The following table reports calculated values of the gap between filled and empty levels and maximum atomic spin moment for 8 point defects in crystals that contain chlorine, obtained at the HSE06@PBE level in GPAW. The structures had been optimised beforehand with PBEsol, a different method from that of the present calculations.

| crystal | crystal structure | defect | gap between filled and empty levels (eV) | max. spin moment of an atom (μB) |
|---|---|---|---|---|
| K2PtCl6 | Fm-3m | Cl vacancy, cell of 35 atoms | 1.8 | 0.46 |
| AlCl3 | – | 4.17% Se, sheet | 2.3 | 0.38 |
| AlH6ClO4 | C2/c | Se-doped, cell of 48 atoms | 1.8 | 0.37 |
| K4NaCl5 | I4/m | H interstitial, cell of 31 atoms | 3.8 | 0.24 |
| BaCl2 | Pnma | 12.5% La | 0.6 | 0.24 |
| CsCl | CsCl type | Cl interstitial, cell of 33 atoms | 1.8 | 0.23 |
| BaCSNCl | P2_1/m | 12.5% As | 1.9 | 0.19 |
| Li5BrCl4 | Immm | Cl interstitial, cell of 31 atoms | 1.7 | 0.21 |

Knowing the maximum atomic spin moment of a crystal in this set says little about its gap between filled and empty levels, since the two vary without any evident pattern. Of the crystals in the table, the Cl vacancy in K2PtCl6 has the largest maximum atomic spin moment, at 0.46 μB, while BaCSNCl with 12.5% As has the smallest, at 0.19 μB.